## Formation energy, density and volume per atom calculated for crystals that contain zirconium

This memo collects calculated formation energy, density and volume per atom for 9 crystals that contain zirconium. The calculations were run with PBE in Quantum ESPRESSO. No calculation was needed for the mean atomic mass, since it follows from the formula.

| crystal | structure | formation energy (eV/atom) | mean atomic mass (u) | density (g/cm³) | volume per atom (Å³) |
|---|---|---|---|---|---|
| Ca3Zr2O7 | I4/mmm | -3.10 | 34.56 | 4.0 | 14.4 |
| ZrTiN2 | C2/m | -1.71 | 41.78 | 6.4 | 10.9 |
| Zr4ZnAg | Cmmm | -0.13 | 89.69 | 7.1 | 21.0 |
| ZrPbH3 | Cmcm | -0.10 | 60.29 | 7.7 | 13.0 |
| Zr4CoHg | I422 | -0.09 | 104.07 | 8.5 | 20.4 |
| Zr4HfTi2WN8 | I4/mmm | -1.48 | 58.44 | 8.6 | 11.3 |
| ZrHf2O6 | Immm | -3.43 | 60.47 | 9.1 | 11.1 |
| ZrCu2Au | Heusler | -0.29 | 103.82 | 11.0 | 15.6 |
| ZrWN2 | P-3m1 | -0.77 | 75.77 | 11.2 | 11.2 |

Of the crystals in the table, Zr4ZnAg has the largest volume per atom, at 21.0 Å³, and ZrTiN2 has the smallest, at 10.9 Å³. The formation energy and the volume per atom mostly move in the same direction. A crystal with a higher formation energy usually also has a larger volume per atom. Compare ZrWN2 and Ca3Zr2O7: the formation energy is higher for ZrWN2 (-0.77 eV/atom as opposed to -3.10 eV/atom), yet the volume per atom of ZrWN2 is smaller, at 11.2 Å³ against 14.4 Å³. Splitting the table by whether the crystals contain nitrogen gives 3 crystals with a mean volume per atom of 11.1 Å³, and a mean of 15.9 Å³ for the rest. PBE usually gives volumes slightly larger than measured, and so densities slightly too low.